Calculated values of the outward shift of the neighbours, maximum shift of a host atom and defect formation energy are reported for 10 point defects in crystals that contain sulfur. UPET 0.3.1 was used throughout, with PET-OMat-S as the method.

\begin{tabular}{lrrrrr}
\hline
crystal & crystal structure & defect & mean outward shift of neighbours (Å) & max. shift of a host atom (Å) & defect formation energy (eV) \\
\hline
Pb5Se2S3 & R-3m & Se vacancy, cell of 29 atoms & -0.03 & 0.2 & 2.208 \\
Pb7Se2S5 & C2/m & Se vacancy, cell of 27 atoms & -0.07 & 0.3 & 2.206 \\
ReTeS & F-43m & Te-on-Re antisite, cell of 24 atoms & -0.09 & 0.4 & 3.804 \\
ZnCd2S3 & Cmc2\_1 & Cd vacancy (site 2 of 2), cell of 23 atoms & -0.06 & 0.2 & 3.905 \\
TiSn3S8 & R-3m & Sn vacancy, cell of 23 atoms & -0.17 & 0.9 & 1.878 \\
ZnCd3S4 & P-42m & S vacancy, −0.5\% biaxial strain in the (001) plane, cell of 31 atoms & -0.24 & 0.5 & 2.310 \\
TlBiS2 & R-3m & Bi-on-Tl antisite, +1.5\% biaxial strain in the (0001) plane, cell of 28 atoms & -0.26 & 0.3 & 1.349 \\
Cd2SeS & P-4m2 & S vacancy, +3\% biaxial strain in the (001) plane, cell of 31 atoms & -0.19 & 0.7 & 2.713 \\
NiS & NiAs type & S-on-Ni antisite, cell of 36 atoms & 0.08 & 0.1 & 2.203 \\
Pb4TeS3 & Amm2 & Te vacancy, cell of 31 atoms & -0.17 & 0.4 & 1.912 \\
\hline
\end{tabular}

Of all entries, the S-on-Ni antisite in NiS shows the largest outward shift of the neighbours (0.08 Å) and the Bi-on-Tl antisite in TlBiS2 the smallest (−0.26 Å). In most cases, the maximum shift of a host atom is smaller where the outward shift of the neighbours is larger. This tendency does not hold for the Sn vacancy in TiSn3S8 and the Bi-on-Tl antisite in TlBiS2. Although the Sn vacancy in TiSn3S8 has the larger outward shift of the neighbours of the two (−0.17 Å against −0.26 Å), its maximum shift of a host atom, 0.9 Å, is larger than that of the Bi-on-Tl antisite in TlBiS2, 0.3 Å.

All defects are neutral, and their energies refer to atoms exchanged with the pure elements.